Selected crystals that contain zinc and their calculated effective electron masses

This table gives calculated values of the effective electron masses for 9 crystals that contain zinc. The calculations used r2SCAN and were carried out in the unnamed plane-wave code. The atomic positions and cell shapes were taken from earlier relaxations carried out with PBE. Of the quantities listed, the mean atomic mass alone is taken from the formula and not from the calculations.

| crystal | mean atomic mass (u) | electron mass (mₑ) |
|---|---|---|
| MgZnCdHgSe4 (Aem2) | 90 | 0.11 |
| Mg3ZnCd2Hg2Se8 (Cm) | 87 | 0.12 |
| ZnCdSeS (P-4m2) | 72 | 0.13 |
| Zn2GeSnO6 (R3) | 42 | 0.21 |
| MgZnCdO3 (P3m1) | 42 | 0.23 |
| K4ZnAsP (R3m) | 47 | 0.28 |
| MgZnO2 (Pmn2_1) | 30 | 0.30 |
| HfZn2SnO6 (R3) | 52 | 0.30 |
| ZnSiO3 (Cm) | 28 | 0.35 |

The table shows a tendency for the mean atomic mass to decrease as the effective electron mass increases, such that crystals with a larger effective electron mass mostly have a lower mean atomic mass. A counterexample is provided by HfZn2SnO6 and Zn2GeSnO6. With an effective electron mass of 0.30 mₑ, HfZn2SnO6 exceeds the 0.21 mₑ of Zn2GeSnO6 in this respect, yet its mean atomic mass is higher: 52 u, as opposed to 42 u for Zn2GeSnO6.

Taken as a group, the 3 crystals that contain selenium reach a mean effective electron mass of 0.12 mₑ. The mean for the rest of the table is 0.28 mₑ. The effective electron mass ranges from 0.11 mₑ for MgZnCdHgSe4 to 0.35 mₑ for ZnSiO3. Whether each of these crystals can be made is not settled by calculations of this type, and some have so far been described only on paper.